Calculated maximum atomic spin moment and maximum gap near the Fermi level of point defects in crystals that contain oxygen

For 10 point defects in crystals that contain oxygen we computed the maximum atomic spin moment and maximum gap near the Fermi level at the TM level in VASP 6.6.1. The results are given in the following table. We took structures that had already been relaxed with r2SCAN.

```
crystal  crystal structure                      defect  max. spin moment of an atom (μB)  max. gap near the Fermi level (eV)
PbTiO3                P4mm   P-doped, cell of 40 atoms                               0.2                               1.852
LiNbO3                 R3c                    7.14% Te                               0.2                               2.219
LaAlO3                R-3c  Hg-doped, cell of 70 atoms                               0.2                               3.264
SrSiO3                C2/c  Sb-doped, cell of 30 atoms                               0.3                               1.681
BaO2                I4/mmm  Si-doped, cell of 24 atoms                               0.4                               1.094
Mg2GeO4             spinel  Ag-doped, cell of 56 atoms                               0.4                               1.864
SrTiO3              I4/mcm  Ir-doped, cell of 40 atoms                               0.6                               0.993
CaO              rock salt                     3.7% Ge                               0.7                               1.387
SnO2              P4_2/mnm  Cr-doped, cell of 24 atoms                               1.9                               0.781
GeO2              P4_12_12  Fe-doped, cell of 24 atoms                               3.1                               1.071
```

The largest maximum gap near the Fermi level in the table belongs to Hg-doped LaAlO3 (3.264 eV), and the smallest to Cr-doped SnO2 (0.781 eV). There is a tendency for a larger maximum atomic spin moment to come with a smaller maximum gap near the Fermi level, with some exceptions. For Ag-doped Mg2GeO4 against Sb-doped SrSiO3 it works the other way: the larger maximum atomic spin moment belongs to Ag-doped Mg2GeO4 (0.4 μB against 0.3 μB), but the maximum gap near the Fermi level of Ag-doped Mg2GeO4 is larger (1.864 eV against 1.681 eV).